## The distance to the site's neighbours, density of states near the Fermi level and change in volume per atom of point defects in crystals that contain niobium

For 7 point defects in crystals that contain niobium, we calculated the distance to the site's neighbours, density of states near the Fermi level and change in volume per atom with PBEsol, using the unnamed code, and gathered the results in the table.

| crystal | crystal structure | defect | mean distance to neighbours (Å) | DOS within 0.4 eV of the Fermi level (states/eV per atom) | change in volume (%) |
|---|---|---|---|---|---|
| NbC | rock salt | Cr-doped, cell of 32 atoms | 2.1648 | 0.40 | −1.218 |
| HfTaNb4N6 | Amm2 | P-doped, cell of 24 atoms | 2.3587 | 0.30 | 4.258 |
| NbAsP | C2/m | Cl-doped, cell of 36 atoms | 2.5343 | 0.23 | 0.900 |
| Ta4Nb4CN3 | P3m1 | Sb-doped, cell of 48 atoms | 2.6526 | 0.42 | 1.101 |
| Nb5Si3 | P6_3/mcm | 10% Hf | 2.6757 | 0.74 | 1.183 |
| Nb3W | Pmmm | 16.7% Ta, −0.8% biaxial strain in the (100) plane | 2.7971 | 1.00 | −0.068 |
| Nb2AlMo2C3 | P6_3/mmc | 16.7% Cd | 3.0138 | 0.44 | 0.611 |

Look down the table and a trend appears: crystals whose density of states near the Fermi level is higher usually have a distance to the site's neighbours that is larger. Cr-doped NbC and Cl-doped NbAsP go against this trend. Cr-doped NbC has the higher density of states near the Fermi level (0.40 states/eV per atom against 0.23 states/eV per atom), yet its distance to the site's neighbours is smaller, at 2.1648 Å against 2.5343 Å. Of all the crystals here, Nb2AlMo2C3 with 16.7% Cd has the largest distance to the site's neighbours (3.0138 Å) and Cr-doped NbC the smallest (2.1648 Å).